For this part of the work we calculated the minimum direct gap, ionisation energy and electron affinity of 12 films that contain aluminium, using PBEsol as implemented in GPAW, and the results are collected in the table below. Before these calculations, the crystal structures had been relaxed with r2SCAN.

```json
[
  {"crystal": "Al2GaAsP2(010)", "crystal structure": "Imm2", "film": "5.9 Å", "minimum direct gap (eV)": 0.53, "ionisation energy (eV)": 5.40, "electron affinity (eV)": 5.021},
  {"crystal": "KAlMo2O8(10-10)", "crystal structure": "P-3m1", "film": "4.9 Å", "minimum direct gap (eV)": 0.68, "ionisation energy (eV)": 6.27, "electron affinity (eV)": 5.867},
  {"crystal": "Al2GaSb2As(010)", "crystal structure": "Imm2", "film": "12.7 Å", "minimum direct gap (eV)": 0.71, "ionisation energy (eV)": 4.66, "electron affinity (eV)": 4.156},
  {"crystal": "InAlN2(11-20)", "crystal structure": "P3m1", "film": "8.3 Å", "minimum direct gap (eV)": 0.82, "ionisation energy (eV)": 5.30, "electron affinity (eV)": 4.474},
  {"crystal": "AlGa2Sb2As(11-20)", "crystal structure": "P3m1", "film": "8.5 Å", "minimum direct gap (eV)": 1.01, "ionisation energy (eV)": 4.70, "electron affinity (eV)": 3.879},
  {"crystal": "Al3SbPN(010)", "crystal structure": "Cm", "film": "7.3 Å", "minimum direct gap (eV)": 1.07, "ionisation energy (eV)": 4.91, "electron affinity (eV)": 3.841},
  {"crystal": "AlGa2P3(100)", "crystal structure": "C2", "film": "11.6 Å", "minimum direct gap (eV)": 1.20, "ionisation energy (eV)": 5.39, "electron affinity (eV)": 4.220},
  {"crystal": "AlGaInP3(010)", "crystal structure": "Cm", "film": "7.9 Å", "minimum direct gap (eV)": 1.57, "ionisation energy (eV)": 5.43, "electron affinity (eV)": 4.044},
  {"crystal": "AlInAsP(11-20)", "crystal structure": "P3m1", "film": "8.2 Å", "minimum direct gap (eV)": 1.76, "ionisation energy (eV)": 5.40, "electron affinity (eV)": 3.712},
  {"crystal": "Al2SbP(11-20)", "crystal structure": "R3m", "film": "4.1 Å", "minimum direct gap (eV)": 1.92, "ionisation energy (eV)": 5.58, "electron affinity (eV)": 3.729},
  {"crystal": "AlN(110)", "crystal structure": "zinc blende", "film": "4.7 Å", "minimum direct gap (eV)": 2.12, "ionisation energy (eV)": 5.17, "electron affinity (eV)": 3.542},
  {"crystal": "Al3Ga2P5(010)", "crystal structure": "Cm", "film": "3.9 Å", "minimum direct gap (eV)": 2.31, "ionisation energy (eV)": 5.82, "electron affinity (eV)": 3.657}
]
```

There is a general tendency for the minimum direct gap to be smaller where the electron affinity is larger, even if not every crystal follows it. This tendency does not hold everywhere. AlGa2P3(100) has a larger electron affinity than AlGa2Sb2As(11-20) (4.220 eV against 3.879 eV), yet its minimum direct gap of 1.20 eV is larger than the 1.01 eV of AlGa2Sb2As(11-20). Among these crystals, Al3Ga2P5(010) has the largest minimum direct gap, at 2.31 eV, while Al2GaAsP2(010) has the smallest, at 0.53 eV.